**Calculated mean nearest-neighbour distance and ionisation energy for films with (010) faces**

Below are the mean nearest-neighbour distance and ionisation energy of 9 films with (010) faces, all calculated with PBEsol using VASP.

| crystal | crystal structure | film | mean nearest-neighbour distance (Å) | ionisation energy (eV) |
|---|---|---|---|---|
| AlBN2(010) | Cm | 6.7 Å | 1.5599 | 4.91 |
| Nb2O5(010) | Pmmn | 6.4 Å | 1.8713 | 5.80 |
| MgZnO2(010) | Pmc2_1 | 16.8 Å | 1.9443 | 5.19 |
| HfSnO4(010) | Cmmm | 6.8 Å | 1.9905 | 7.60 |
| CsRbCu2O4(010) | Amm2 | 7.6 Å | 2.0549 | 3.68 |
| TaAsO(010) | P2_1/c | 5.6 Å | 2.1114 | 4.74 |
| Sc2InN3(010) | Immm | 6.8 Å | 2.2189 | 4.09 |
| Ga4InP5(010) | Cm | 5.8 Å | 2.3529 | 5.35 |
| Al4SbAs3(010) | Cm | 6.2 Å | 2.4750 | 5.23 |

The highest ionisation energy in the table belongs to HfSnO4(010) (7.60 eV), the lowest to CsRbCu2O4(010) (3.68 eV). Across the table, the mean nearest-neighbour distance and the ionisation energy vary without a clear pattern between them.